For 11 hydrogen interstitials I ran LDA calculations in CP2K 2026.2 to get the maximum atomic spin moment and gap between filled and empty levels. The values are in the table. The crystal structures had been relaxed with PBEsol before these calculations.

```
crystal,crystal structure,defect,max. spin moment of an atom (μB),gap between filled and empty levels (eV)
SiO2,P4_12_12,"H interstitial, cell of 25 atoms",0.8,3.034
Si2N2O,Cmc2_1,"H interstitial, cell of 41 atoms",0.7,2.761
Rb2IBr,P4/mmm,"H interstitial, cell of 33 atoms",0.6,1.529
Na5BrCl4,R-3m,"H interstitial, cell of 31 atoms",0.6,1.173
MgH4C4O4,C2,"H interstitial, cell of 27 atoms",0.7,0.711
C,P6_3/mmc,"H interstitial, cell of 49 atoms",0.4,0.595
ZrMnO3,R-3,"H interstitial, cell of 41 atoms",4.7,0.478
Cr2O3,R-3c,"H interstitial, cell of 41 atoms",3.1,0.221
La2SO2,P-3m1,"H interstitial, cell of 31 atoms",0.4,0.166
MgV2O6,C2/m,"H interstitial, cell of 28 atoms",0.9,0.053
SnC,P6_3mc,"H interstitial, cell of 33 atoms",0.5,0.046
```

I checked whether the maximum atomic spin moment tracks the gap between filled and empty levels, and in this set it does not in any clear way. The gap between filled and empty levels of the H interstitial in SiO2, 3.034 eV, is the largest gap between filled and empty levels here, while that of the H interstitial in SnC, 0.046 eV, is the smallest gap between filled and empty levels.